UPET 0.3.1 calculations with PET-OMAD-S+D3(BJ) give the formation energy, shear modulus and mean nearest-neighbour distance of the 13 crystals of space group Pm listed here. The column of mean atomic mass follows directly from each formula.

| crystal | mean atomic mass (u) | formation energy (eV/atom) | shear modulus (GPa) | mean nearest-neighbour distance (Å) |
|---|---|---|---|---|
| Bi4Sb4Te6Se3S3 | 121.08 | -0.2852 | 22 | 2.9030 |
| W2Mo2Te5SeS2 | 111.72 | -0.3984 | 42 | 2.5478 |
| MoTeSe | 100.84 | -0.4586 | 39 | 2.5669 |
| MgZn2CdTe4 | 97.23 | -0.3932 | 17 | 2.6420 |
| Mo4Te5S3 | 93.17 | -0.5334 | 42 | 2.5108 |
| ZrHf3Pb4S12 | 92.01 | -1.2941 | 27 | 2.5523 |
| Zr3HfPb4S12 | 83.28 | -1.2852 | 29 | 2.5609 |
| Hf5GeN8 | 76.94 | -1.3678 | 48 | 1.9859 |
| W2Mo2SeS7 | 71.91 | -1.0064 | 51 | 2.3911 |
| Mg3ZnCd4S8 | 52.78 | -0.9939 | 17 | 2.4109 |
| ScAl3In4N8 | 43.58 | -0.7593 | 60 | 1.9752 |
| SiGe4SnN8 | 39.24 | -0.3217 | 71 | 1.8175 |
| TiSiGeN4 | 29.23 | -0.9331 | 50 | 1.7881 |

- The shear modulus barely separates W2Mo2SeS7 (51 GPa) from TiSiGeN4 (50 GPa), whereas the mean nearest-neighbour distance does: 2.3911 Å against 1.7881 Å.
- Where the shear modulus is higher, the mean nearest-neighbour distance is usually smaller.
- The trend does not hold for MoTeSe and Mg3ZnCd4S8: with a higher shear modulus (39 GPa against 17 GPa), MoTeSe has a larger mean nearest-neighbour distance (2.5669 Å against 2.4109 Å).